We have now calculated the density, band gap and lattice parameter a for 7 crystals of space group P-6m2 that contain nitrogen, using r2SCAN+rVV10 in VASP, and the results are collected in the table. The mean atomic mass is not a calculated result. It follows directly from the formula.

| crystal | density (g/cm³) | mean atomic mass (u) | band gap (eV) | a (Å) |
|---|---|---|---|---|
| BN | 2.35 | 12 | 4.889 | 2.50 |
| AlB3N4 | 2.26 | 14 | 2.941 | 2.70 |
| TaW2N3 | 15.82 | 98 | 0.000 | 2.88 |
| AlN | 2.88 | 20 | 2.406 | 3.13 |
| GaN | 5.28 | 42 | 1.734 | 3.20 |
| InN | 6.89 | 64 | 0.000 | 3.62 |
| Al2B2SbN3 | 3.52 | 30 | 0.000 | 3.70 |

The mean band gap is 2.610 eV among the 3 crystals that contain boron and 1.035 eV among those that don't. As a rough rule here, the higher the mean atomic mass, the smaller the band gap. Compare GaN with Al2B2SbN3. The mean atomic mass is higher for GaN (42 u against 30 u), but the band gap of GaN is larger (1.734 eV against 0.000 eV).